## Crystals of space group R-3m: volume per atom and net spin moment per atom outside the frozen 4f shells

For 10 crystals of space group R-3m, the volume per atom and net spin moment per atom outside the frozen 4f shells listed here come from calculations with PBE, carried out in VASP 6.6.1. The mean atomic mass does not come from the calculations at all but simply from the composition in the formula.

| crystal | volume per atom (Å³) | net moment per atom, without frozen 4f (μB) | mean atomic mass (u) |
|---|---|---|---|
| Nd2Zn2Co5 | 15.7 | 0.00 | 79.3 |
| Tb2Fe11Ni6 | 13.2 | 1.52 | 67.6 |
| DyCo2Ni | 14.3 | 0.00 | 84.8 |
| Ho2Ni15Ge2 | 12.8 | 0.22 | 71.3 |
| Pr2Fe2Co3Cu2 | 15.7 | 0.85 | 77.5 |
| Sm2Mn2Fe15 | 13.1 | 1.07 | 65.7 |
| Tb2Ni6PtSn4 | 17.9 | 0.00 | 103.1 |
| Dy2Cr3Fe14P3 | 13.9 | 0.91 | 61.6 |
| Dy4Ni9Si4P | 14.3 | 0.00 | 73.4 |
| Dy4Ni9Si3Ge2 | 14.8 | 0.00 | 78.2 |

The volume per atom spans a range from 12.8 Å³ for Ho2Ni15Ge2 up to 17.9 Å³ for Tb2Ni6PtSn4. As a rule, crystals with a higher mean atomic mass here also have a larger volume per atom, though the pattern is not without exceptions. The trend does not always hold. DyCo2Ni has a higher mean atomic mass than Pr2Fe2Co3Cu2 (84.8 u against 77.5 u), yet its volume per atom is smaller: 14.3 Å³ compared with 15.7 Å³. Also at odds with the trend are Ho2Ni15Ge2 and Dy2Cr3Fe14P3. The mean atomic mass of Ho2Ni15Ge2 is higher (71.3 u against 61.6 u for Dy2Cr3Fe14P3), and yet Dy2Cr3Fe14P3 shows a volume per atom of 13.9 Å³ while that of Ho2Ni15Ge2 is 12.8 Å³, so it is Ho2Ni15Ge2 whose volume per atom is smaller.